Single layers: ionisation energy and minimum direct gap

Each row of the table is one of 10 single layers. The columns give the ionisation energy and minimum direct gap from LDA calculations. ABINIT 10.8.3 was used for all of them. The geometries come from an earlier relaxation with PBE.

| crystal | ionisation energy (eV) | minimum direct gap (eV) |
|---|---|---|
| InTe | 5.651 | 1.3 |
| InSe | 6.168 | 1.3 |
| SnI2 | 6.248 | 2.3 |
| PtSnS4 | 6.299 | 1.6 |
| InS | 6.539 | 1.6 |
| CdI2 | 6.603 | 2.5 |
| PbI2 | 6.682 | 2.7 |
| CdSiCl6 | 7.764 | 3.6 |
| CdGeCl6 | 7.923 | 2.4 |
| CdSnCl6 | 8.141 | 2.8 |

The ionisation energy and the minimum direct gap tend to go together. A higher ionisation energy mostly comes with a larger minimum direct gap. CdGeCl6 and PbI2 do not fit the tendency. CdGeCl6 has a higher ionisation energy (7.923 eV, against 6.682 eV for PbI2). Its minimum direct gap is smaller all the same (2.4 eV, against 2.7 eV). The mean minimum direct gap is 1.4 eV for the 3 crystals that contain indium. It is 2.6 eV for the others. For InSe and SnI2, the ionisation energy nearly matches, at 6.168 eV and 6.248 eV. The minimum direct gap clearly does not, at 1.3 eV and 2.3 eV.